This table covers 7 crystals that contain manganese. For each, it gives the formation energy, volume per atom and maximum atomic spin moment, calculated with PBE+U in VASP 6.6.1.

\begin{tabular}{lrrrr}
\hline
crystal & structure & formation energy (eV/atom) & volume per atom (Å³) & max. spin moment of an atom (μB) \\
\hline
Mn3Ni2O7 & Cmcm & -1.449 & 10.9 & 4.05 \\
VMn2FeO6 & P-1 & -2.024 & 10.5 & 4.58 \\
SrMnAs2O7 & P-1 & -2.214 & 13.8 & 4.64 \\
Ti3Mn2Pb5O15 & Pmm2 & -2.280 & 13.5 & 3.24 \\
MnBPO5 & P3\_121 & -2.591 & 10.2 & 4.68 \\
Rb4Mn3CdF12 & Cmmm & -2.949 & 16.6 & 4.67 \\
ZrMnInF7 & Cmcm & -3.354 & 15.8 & 4.69 \\
\hline
\end{tabular}

In most cases, a higher formation energy goes with a smaller maximum atomic spin moment. Compare VMn2FeO6 with Ti3Mn2Pb5O15. The formation energy of VMn2FeO6 is higher, at -2.024 eV/atom against -2.280 eV/atom. But its maximum atomic spin moment is larger, at 4.58 μB against 3.24 μB. The maximum atomic spin moment ranges from 3.24 μB for Ti3Mn2Pb5O15 to 4.69 μB for ZrMnInF7. These calculations do not show whether all of these crystals can be made. Some exist only on paper.